For 6 crystals of space group I-42m, the band gaps given below were calculated at the PBEsol+D3(BJ) level using GPAW. The crystal structures had been relaxed beforehand with HSE06. Unlike the other columns, the mean atomic mass is determined by the formula alone.

\begin{tabular}{lrr}
\hline
crystal & band gap (eV) & mean atomic mass (u) \\
\hline
Mg2InCuS4 & 1.05 & 44 \\
Zn2GaAgS4 & 1.36 & 55 \\
ZnAl2Se4 & 1.98 & 62 \\
MgAg2SnSe4 & 0.00 & 84 \\
Al2CuAgTe4 & 0.52 & 92 \\
MgAg2SnTe4 & 0.00 & 109 \\
\hline
\end{tabular}

A mean band gap of 0.35 eV is found for the 3 entries that contain magnesium, as against 1.29 eV for the others. The table shows mean atomic mass and band gap moving in opposite directions: where the mean atomic mass is higher, the band gap is mostly smaller. ZnAl2Se4 and Mg2InCuS4 run against this tendency. The mean atomic mass of ZnAl2Se4 is higher (62 u against 44 u), yet its band gap is larger (1.98 eV against 1.05 eV).